We report the shortest interatomic distance and c/a ratio of 16 crystals of three elements, calculated at the PBEsol level with the unnamed plane-wave code.

```
crystal     structure  shortest distance (Å)    c/a
CaSnF6            R-3                  1.977  2.492
BiFeO3           P4mm                  1.811  1.298
LaNiO3           R-3c                  1.916  2.393
LaPt3Si          P4mm                  2.307  1.335
SrHfO3         I4/mcm                  2.068  1.447
LaWN3            P4mm                  1.830  1.051
KFe2As2        I4/mmm                  2.306  3.765
HgSb2O6         P-31m                  2.005  0.923
LaMnO3           R-3c                  1.959  2.398
MnAlGe         P4/nmm                  2.498  1.512
CoPdO2           R-3m                  1.890  6.254
SrZrO3         I4/mcm                  2.081  1.451
VPbO3            P4mm                  1.660  1.262
Ti3GeC2      P6_3/mmc                  2.074  5.775
Li2NiO2         P-3m1                  1.889  1.624
ZnGeAs2  chalcopyrite                  2.436  1.978
```

In this set, the c/a ratio spans 0.923 (HgSb2O6) to 6.254 (CoPdO2). Across these crystals, the shortest interatomic distance gives little guide to the c/a ratio. LaNiO3 and CoPdO2 have nearly the same shortest interatomic distance (1.916 Å and 1.890 Å) but clearly different c/a ratios (2.393 and 6.254).